This entry covers 18 crystals of space group R3m. Their Debye temperature, volume per atom and Poisson's ratio come from PET-OMat-S calculations run in UPET 0.3.1. Keep in mind that these calculations say nothing about whether each crystal can be made. Some are known only from calculations.

| crystal | elastic Debye temperature (K) | volume per atom (Å³) | Poisson's ratio |
|---|---|---|---|
| CdPb4Te4Se | 116.9 | 32.92 | 0.3804 |
| Cd5Hg2TeS6 | 188.4 | 27.70 | 0.3496 |
| Cd3Hg2Se3S2 | 174.7 | 28.71 | 0.3488 |
| Mg5Te4S | 197.6 | 32.05 | 0.3481 |
| Cd5Hg3Se4S4 | 180.2 | 28.30 | 0.3474 |
| HfSiC2 | 387.9 | 13.34 | 0.3469 |
| AlFeAs2O6 | 390.6 | 12.54 | 0.3409 |
| Ti4NiPt3Ge4 | 333.5 | 17.26 | 0.3205 |
| BaHfPCl | 199.1 | 25.43 | 0.2954 |
| Li2CdSiGe2 | 285.1 | 19.38 | 0.2886 |
| Al4CoAs4Se | 328.6 | 23.06 | 0.2807 |
| HfWCN | 483.1 | 11.21 | 0.2780 |
| GaIn6SbAs6 | 236.4 | 29.71 | 0.2712 |
| ZnAlSbTe | 247.6 | 29.90 | 0.2642 |
| Al2AsP | 444.8 | 22.16 | 0.2571 |
| Al4GaN5 | 840.9 | 10.87 | 0.2336 |
| Si9Sn | 504.8 | 21.73 | 0.2248 |
| Si6SnC7 | 903.8 | 11.27 | 0.1841 |

Crystals with a higher Poisson's ratio mostly have a lower Debye temperature. AlFeAs2O6 and GaIn6SbAs6 go against this: AlFeAs2O6 has a Poisson's ratio of 0.3409 and GaIn6SbAs6 one of 0.2712, but the Debye temperature is 390.6 K for AlFeAs2O6 and 236.4 K for GaIn6SbAs6, so that of AlFeAs2O6 is higher. HfSiC2 and ZnAlSbTe are a further exception. HfSiC2 has the higher Poisson's ratio (0.3469 against 0.2642), yet its Debye temperature is higher (387.9 K against 247.6 K). Splitting the table helps here: 4 crystals contain sulfur, with a mean Poisson's ratio of 0.3485, against 0.2833 for the others.